### Computed mean nearest-neighbour distance and minimum direct gap for crystals of three elements

The table lists the mean nearest-neighbour distance and minimum direct gap of 6 crystals of three elements, calculated with PBE+D3(BJ) in VASP 6.6.1. Unlike the calculated columns, the mean atomic mass comes from the formula.

| crystal | mean nearest-neighbour distance (Å) | minimum direct gap (eV) | mean atomic mass (u) |
|---|---|---|---|
| SiAsCl (Ima2) | 2.296 | 1.14 | 46 |
| Sn5SeS9 (P3m1) | 2.594 | 1.21 | 64 |
| HgPbI4 (R-3m) | 3.140 | 1.57 | 153 |
| AlB3P4 (Imm2) | 1.910 | 0.90 | 23 |
| Pt2SnS6 (P-31m) | 2.415 | 1.00 | 78 |
| MgB2I8 (P-3m1) | 2.307 | 0.92 | 96 |

The largest mean nearest-neighbour distance in the table belongs to HgPbI4 (3.140 Å), the smallest mean nearest-neighbour distance to AlB3P4 (1.910 Å). In most cases, the larger the mean nearest-neighbour distance, the larger the minimum direct gap. Compared with SiAsCl, Pt2SnS6 has a larger mean nearest-neighbour distance (2.415 Å versus 2.296 Å) and yet a smaller minimum direct gap (1.00 eV versus 1.14 eV).